## Results for crystals of two elements: minimum optical phonon frequency and Debye temperature

The minimum optical phonon frequency and Debye temperature in the following table are calculated values. They were obtained with SevenNet-0 in SevenNet for 13 crystals of two elements.

| crystal | structure | min. optical phonon at Γ (cm⁻¹) | elastic Debye temperature (K) |
|---|---|---|---|
| SiO2 | P4_2/mnm | 252.0 | 1165.77 |
| Al2Co | CdI2 type | 186.8 | 359.37 |
| GeO2 | P4_2/mnm | 160.0 | 681.67 |
| NbN | NiAs type | 111.9 | 623.01 |
| SnO2 | P4_2/mnm | 109.9 | 488.51 |
| TiAl12 | Im-3 | 108.3 | 360.72 |
| Fe5Ni3 | C222 | 95.1 | 330.92 |
| Co3Ru | Cmc2_1 | 94.0 | 332.86 |
| Al8Co3 | C2/m | 87.2 | 358.81 |
| Tl2O3 | R-3c | 66.5 | 233.59 |
| Fe4Ni | Fmmm | 50.3 | 364.84 |
| CdSe | wurtzite | 35.4 | 164.92 |
| Ge9Sn | R3m | 23.0 | 161.47 |

As a tendency, a crystal with a higher minimum optical phonon frequency also has a higher Debye temperature. One exception is Fe5Ni3, whose minimum optical phonon frequency of 95.1 cm⁻¹ is higher than the 50.3 cm⁻¹ of Fe4Ni, whilst its Debye temperature, 330.92 K, is lower than 364.84 K.

Of all crystals in the table, SiO2 has the highest Debye temperature (1165.77 K), and Ge9Sn has the lowest Debye temperature (161.47 K). Among the crystals in the table, 4 contain oxygen. Their mean Debye temperature is 642.38 K, compared with 339.66 K for all others.